We calculated the density of states near the Fermi level and work function of 8 films that contain lanthanum with PBE. The runs were done in Quantum ESPRESSO. The table below collects the results.

| crystal | crystal structure | film | DOS within 0.2 eV of the Fermi level (states/eV per atom) | work function (eV) |
|---|---|---|---|---|
| LaB6(110) | Pm-3m | 5.9 Å | 0.486 | 4.83 |
| LaCu2Ge2(100) | I4/mmm | 6.4 Å | 0.567 | 3.91 |
| NaLaGa8(010) | C2/m | 8.9 Å | 0.393 | 3.89 |
| SrLaGe4(11-20) | – | 8 Å, La at the surface | 0.551 | 3.87 |
| LaBi3(111) | Cu3Au type | 11.6 Å | 0.638 | 3.85 |
| LaAl2Pb2(10-11) | P-3m1 | 10.9 Å | 0.575 | 3.74 |
| NaLa2Tl3(110) | – | 8 Å, La at the surface | 0.675 | 3.19 |
| LaY(10-10) | R-3m | 5.3 Å | 2.152 | 3.11 |

A higher density of states near the Fermi level usually goes with a smaller work function in this set. An exception appears for LaB6(110) and NaLaGa8(010). Their densities of states near the Fermi level are 0.486 states/eV per atom and 0.393 states/eV per atom, so the density of states near the Fermi level of LaB6(110) is higher. Their work functions are 4.83 eV and 3.89 eV, so the work function of LaB6(110) is larger.